**Crystals of three elements and their calculated minimum direct gap, effective hole mass and mean nearest-neighbour distance**

The following table summarizes the minimum direct gap, effective hole mass and mean nearest-neighbour distance calculated for 9 crystals of three elements, where every calculation used LDA in GPAW.

\begin{tabular}{lrrr}
\hline
crystal & minimum direct gap (eV) & hole mass (mₑ) & mean nearest-neighbour distance (Å) \\
\hline
NaLi2As (Heusler) & 1.766 & 0.3 & 2.72 \\
ZnBeS2 (P3m1) & 3.217 & 0.5 & 2.14 \\
Mg8SeS7 (P3m1) & 2.701 & 0.7 & 2.43 \\
InTl2I3 (Cmmm) & 1.075 & 0.3 & 3.50 \\
LaAgO2 (R-3m) & 2.840 & 1.2 & 2.09 \\
YAlO3 (cubic perovskite) & 3.396 & 0.7 & 1.98 \\
ZnSiN2 (R-3m) & 2.838 & 0.7 & 1.97 \\
WMoO4 (P-6m2) & 1.323 & 0.5 & 2.01 \\
AlInP2 (R3m) & 1.596 & 0.2 & 2.39 \\
\hline
\end{tabular}

In general, a larger effective hole mass goes along with a larger minimum direct gap in this set. For Mg8SeS7 and ZnBeS2 the tendency does not hold. With 0.7 mₑ, the effective hole mass of Mg8SeS7 is larger than the 0.5 mₑ of ZnBeS2, yet its minimum direct gap, 2.701 eV, is smaller than 3.217 eV. Among the crystals in the table, YAlO3 has the largest minimum direct gap (3.396 eV), whereas InTl2I3 has the smallest (1.075 eV).